# Calculated density and lattice parameter a of crystals with the rock-salt structure

For 10 crystals with the rock-salt structure, the density and lattice parameter a were calculated with MACE-MPA-0 using MACE. The results are tabulated below.

| crystal | density (g/cm³) | a (Å) |
|---|---|---|
| PdH | 9.9 | 4.16 |
| TmP | 7.6 | 5.58 |
| VH | 5.5 | 3.98 |
| InTe | 6.5 | 6.30 |
| CaSe | 3.7 | 5.97 |
| BeSe | 5.1 | 4.86 |
| InSb | 6.9 | 6.12 |
| DyBi | 9.7 | 6.33 |
| MgSe | 4.1 | 5.50 |
| CaTe | 4.2 | 6.40 |

Of all entries, CaTe gave the largest lattice parameter a (6.40 Å) and VH the smallest (3.98 Å). Sorting by the density did not bring the lattice parameter a into any clear order here. The series BeSe 4.86 Å, MgSe 5.50 Å, CaSe 5.97 Å differed in one element only, taken down a group, and the lattice parameter a grew at each step.